Computed substitution energy and density of states near the Fermi level for point defects in crystals that contain titanium

The substitution energy and density of states near the Fermi level in this table rest on calculations with PBEsol in CP2K and cover 9 point defects in crystals that contain titanium.

```
crystal	crystal structure	defect	substitution energy (eV)	DOS within 0.4 eV of the Fermi level (states/eV per atom)
Ti2PtIrSi4	Pm	Zr-doped, cell of 32 atoms	0.056	0.45
TiW2CN2	P-6m2	Mo-doped, cell of 24 atoms	0.068	0.25
HfTi3CN	Amm2	W-doped, cell of 24 atoms	0.600	0.52
Ti3IrSi4	Pm	Zn-doped, cell of 32 atoms	0.758	0.54
TiTa2C3	I4/mmm	Nb-doped, cell of 30 atoms	0.809	0.30
ZrTiSi2Ge2	C2	Cu-doped, cell of 36 atoms	1.390	0.43
Ti2CO	R-3m	N-doped, cell of 28 atoms	1.432	0.37
Ti2CN	P4/mmm	P-doped, cell of 32 atoms	1.845	0.33
TiN	I4/mmm	Se-doped, −0.75% biaxial strain in the (001) plane, cell of 32 atoms	6.338	0.39
```

No clear pattern connects the densities of states near the Fermi level in this table with the substitution energies.

The defects considered are neutral. Their energies take the pure elements as the reservoir for exchanged atoms.